Here are 11 crystals that contain vanadium with their maximum atomic spin moments. These values come from r2SCAN calculations run in GPAW 26.7.0. The crystal structures were relaxed beforehand with rev-vdW-DF2, not with the method used for these values. The mean atomic mass is listed for reference. It is fixed by the composition, not computed.

```json
[
  {"crystal": "V2Ge2O5", "structure": "P-3m1", "max. spin moment of an atom (μB)": 1.16, "mean atomic mass (u)": 36.35},
  {"crystal": "V2TeS3", "structure": "P3m1", "max. spin moment of an atom (μB)": 0.99, "mean atomic mass (u)": 54.28},
  {"crystal": "VSn3SeS7", "structure": "P3m1", "max. spin moment of an atom (μB)": 1.42, "mean atomic mass (u)": 59.21},
  {"crystal": "VBr3", "structure": "R-3", "max. spin moment of an atom (μB)": 1.85, "mean atomic mass (u)": 72.66},
  {"crystal": "VTeSe", "structure": "P-3m1", "max. spin moment of an atom (μB)": 1.08, "mean atomic mass (u)": 85.84},
  {"crystal": "HfVSnSe6", "structure": "P3m1", "max. spin moment of an atom (μB)": 1.49, "mean atomic mass (u)": 91.33},
  {"crystal": "VPtSnSe6", "structure": "P3m1", "max. spin moment of an atom (μB)": 1.61, "mean atomic mass (u)": 93.17},
  {"crystal": "VTe2", "structure": "P6_3/mmc", "max. spin moment of an atom (μB)": 1.17, "mean atomic mass (u)": 102.05},
  {"crystal": "VGe2SbTe5", "structure": "P3m1", "max. spin moment of an atom (μB)": 2.22, "mean atomic mass (u)": 106.22},
  {"crystal": "VMoTe4", "structure": "P-6m2", "max. spin moment of an atom (μB)": 1.16, "mean atomic mass (u)": 109.55},
  {"crystal": "V2WMoTe8", "structure": "P-6m2", "max. spin moment of an atom (μB)": 1.16, "mean atomic mass (u)": 116.87}
]
```

The largest maximum atomic spin moment in the table belongs to VGe2SbTe5 (2.22 μB). The smallest belongs to V2TeS3 (0.99 μB). Mean atomic mass and maximum atomic spin moment don't seem to be connected in any obvious way here.